Comparing crystals that contain zirconium by formation energy, density and mean nearest-neighbour distance

The following table holds results for 9 crystals that contain zirconium, namely their formation energy, density and mean nearest-neighbour distance. These were computed with WC in GPAW 26.7.0.

| crystal | structure | formation energy (eV/atom) | density (g/cm³) | mean nearest-neighbour distance (Å) |
|---|---|---|---|---|
| ZrHg3 | Cu3Au type | -0.1993 | 13.7 | 3.10 |
| Zr2NiPt | P4/mmm | -0.6523 | 10.6 | 2.79 |
| ZrCoBi | half-Heusler | -0.5226 | 10.3 | 2.66 |
| ZrCo6Ge6 | P6/mmm | -0.4074 | 8.7 | 2.43 |
| BaZrSnPbO6 | F-43m | -2.4321 | 7.7 | 2.23 |
| ZrZn3 | Cu3Au type | -0.2679 | 7.4 | 2.83 |
| ZrCo6Si5Ge | P6mm | -0.6243 | 7.0 | 2.37 |
| Zr2TiIn | P4/mmm | -0.1811 | 7.0 | 3.01 |
| Zr2TiAl | P4/mmm | -0.1964 | 5.5 | 2.99 |

The two ends of the formation energy column are Zr2TiIn, whose value of -0.1811 eV/atom is the highest, and BaZrSnPbO6, whose value of -2.4321 eV/atom is the lowest. The mean nearest-neighbour distance mostly follows the formation energy, so that a higher formation energy tends to come with a larger mean nearest-neighbour distance. This does not hold for ZrCo6Ge6 and Zr2NiPt. Although ZrCo6Ge6 has the higher formation energy of the two (-0.4074 eV/atom against -0.6523 eV/atom), its mean nearest-neighbour distance is smaller, at 2.43 Å against 2.79 Å.